For 9 crystals of space group Pm-3m, the shear modulus and Poisson's ratio were calculated with PBE+D3(BJ), using CP2K. The results are collected in the table that follows. Mean atomic masses follow from the chemical formulas and are therefore not computed quantities.

| crystal | shear modulus (GPa) | mean atomic mass (u) | Poisson's ratio |
|---|---|---|---|
| Ba3PbO | 27 | 127.04 | 0.2046 |
| Sr3BiAs | 21 | 109.35 | 0.2194 |
| Sr3BiP | 24 | 100.56 | 0.2086 |
| Sr3PbO | 36 | 97.21 | 0.1684 |
| Sr3BiN | 39 | 97.17 | 0.1653 |
| Sn4As3P | 40 | 91.32 | 0.2657 |
| K3LiI4 | 8 | 78.98 | 0.2724 |
| KLi3I4 | 12 | 70.94 | 0.2413 |
| Ca3PbO | 48 | 68.69 | 0.1595 |

Crystals with a higher Poisson's ratio tend, on the whole, to have a lower shear modulus. The trend fails for Sn4As3P against Ba3PbO: Sn4As3P leads in Poisson's ratio (0.2657 against 0.2046), but its shear modulus is higher (40 GPa against 27 GPa). In the series Sr3BiN 39 GPa, Sr3BiP 24 GPa, Sr3BiAs 21 GPa, only one element changes, moving down a group of the periodic table, and the shear modulus falls at every step.